Every value in the table below is a calculated one: VASP 6.6.1 was used with r2SCAN to obtain the mean nearest-neighbour distance and formation energy of 16 crystals that contain tin.

```
crystal	structure	mean nearest-neighbour distance (Å)	formation energy (eV/atom)
Th2Sn3Bi3	R-3m	3.429	-0.37
CsRbSnI5Br	Imm2	3.097	-1.25
CdSnBi2	I-42d	2.912	0.05
ThCoSn	P-62m	2.835	-0.47
CdSnSb2	Amm2	2.805	-0.04
Si3Ge4Sn8Pb	P3m1	2.599	0.19
Ge4Sn2Pb3C	Imm2	2.586	0.45
Si6Ge3Sn7	Pm	2.528	0.18
SnS2	Pbcn	2.527	-0.32
Si3Ge2Sn3	Cm	2.515	0.19
Ge3Sn	R3m	2.511	0.05
Si11Sn	P3m1	2.378	0.08
Ba3Nb2SnO9	P-3m1	2.220	-2.91
BaScNbSnO6	R3m	2.114	-2.96
BaSnF6	R-3m	2.079	-3.37
Si2GeSnC2	P3m1	2.059	0.45
```

We looked for a connection between mean nearest-neighbour distance and formation energy in these data but found none that is clear. It helps to split the table in two. Of the crystals, 3 contain barium, and their mean formation energy is −3.08 eV/atom, whereas the other crystals have a mean of −0.06 eV/atom. The mean nearest-neighbour distance of BaSnF6, 2.079 Å, is close to the 2.059 Å of Si2GeSnC2, but the two crystals are clearly apart in formation energy, with −3.37 eV/atom and 0.45 eV/atom.